# Computed mean nearest-neighbour distance and band gap for crystals of space group P6_3/mmc that contain oxygen

The table below collects the mean nearest-neighbour distance and band gap for 7 crystals of space group P6_3/mmc that contain oxygen, computed with PBE+D3(BJ) in CP2K 2026.2.

```
crystal  mean nearest-neighbour distance (Å)  band gap (eV)
HgBiO2                                  2.30           0.00
Cs3CuO                                  3.06           1.27
GaInO3                                  2.01           1.28
SrSnO3                                  2.26           2.03
AlInO3                                  1.95           2.16
MgO                                     2.03           3.18
SiO2                                    1.61           6.72
```

Of all the crystals here, SiO2 gives the largest band gap, 6.72 eV, and HgBiO2 the smallest band gap, 0.00 eV. On the whole, mean nearest-neighbour distance and band gap pull in opposite directions, in the sense that crystals whose mean nearest-neighbour distance is larger mostly have a smaller band gap. Not every pair fits. With 3.06 Å, Cs3CuO has a larger mean nearest-neighbour distance than HgBiO2 (2.30 Å), and still its band gap of 1.27 eV is larger than that of HgBiO2, 0.00 eV.